Calculated maximum atomic spin moment and gap between filled and empty levels of antimony-doped crystals

The table below lists 8 antimony-doped crystals with their maximum atomic spin moment and gap between filled and empty levels. All values were calculated with PBEsol in GPAW 26.7.0.

| crystal | crystal structure | defect | max. spin moment of an atom (μB) | gap between filled and empty levels (eV) |
|---|---|---|---|---|
| MgF2 | P4_2/mnm | Sb-doped, cell of 24 atoms | 0.335 | 0.661 |
| K3Na3B2S6 | P-1 | Sb-doped, cell of 28 atoms | 0.270 | 0.447 |
| ZrHfSi2O8 | I-4m2 | Sb-doped, cell of 36 atoms | 0.211 | 0.538 |
| HfTiO4 | Pmn2_1 | Sb-doped, cell of 24 atoms | 0.208 | 0.459 |
| Si7Ge5N16 | P1 | Sb-doped, cell of 28 atoms | 0.194 | 0.077 |
| Si2GeN4 | P2_1/m | Sb-doped, cell of 28 atoms | 0.166 | 0.000 |
| Zn2TeSe | R3m | Sb-doped, cell of 28 atoms | 0.162 | 0.000 |
| SnSiO4 | I-4 | Sb-doped, cell of 30 atoms | 0.121 | 0.000 |

- The 4 crystals that contain silicon have a mean gap between filled and empty levels of 0.154 eV. For the others the mean is 0.392 eV.
- On the whole, a larger maximum atomic spin moment goes with a larger gap between filled and empty levels in this table. Expect some exceptions.
- Compare Sb-doped K3Na3B2S6 with Sb-doped ZrHfSi2O8: Sb-doped K3Na3B2S6 has a larger maximum atomic spin moment (0.270 μB versus 0.211 μB), and still its gap between filled and empty levels of 0.447 eV is smaller than the 0.538 eV of Sb-doped ZrHfSi2O8.